We calculated maximum zone-centre phonon frequency without LO shift, bulk modulus and Young's modulus for 10 crystals that contain hafnium with LDA, using SIESTA 5.4.2, and put the results in the table below. The mean atomic mass follows directly from the chemical formula, so no calculation was needed for it.

| crystal | structure | max. phonon at Γ, no LO shift (cm⁻¹) | bulk modulus (GPa) | mean atomic mass (u) | Young's modulus (GPa) |
|---|---|---|---|---|---|
| HfTaSe4 | P2/m | 244.84 | 50 | 112.55 | 87.46 |
| HfTiS4 | P-3m1 | 365.86 | 44 | 59.10 | 80.05 |
| HfSeS | P2_1/m | 318.86 | 45 | 96.51 | 77.74 |
| HfPtS4 | P2/m | 356.50 | 49 | 83.64 | 74.98 |
| HfTiB2 | P2_1/m | 739.71 | 223 | 61.99 | 435.33 |
| HfTaGe2 | P4/mmm | 264.48 | 154 | 126.17 | 175.13 |
| HfSnSe3S | P3m1 | 328.54 | 46 | 94.36 | 69.40 |
| HfIr2 | cubic Laves | 278.54 | 310 | 187.64 | 394.53 |
| HfWN2 | P-6m2 | 605.62 | 347 | 97.59 | 546.36 |
| HfMoS4 | P-6m2 | 431.52 | 60 | 67.11 | 75.70 |

The highest Young's modulus in the table belongs to HfWN2, at 546.36 GPa, and the lowest to HfSnSe3S, at 69.40 GPa. There's a general trend here: the higher the Young's modulus, the higher the bulk modulus, more or less. HfTiS4 and HfPtS4 don't follow the trend. The Young's modulus of HfTiS4 is 80.05 GPa, that of HfPtS4 74.98 GPa, yet HfTiS4 has the lower bulk modulus: 44 GPa against 49 GPa. Take the 5 crystals that contain sulfur: mean Young's modulus 75.57 GPa. The others: mean Young's modulus 327.76 GPa.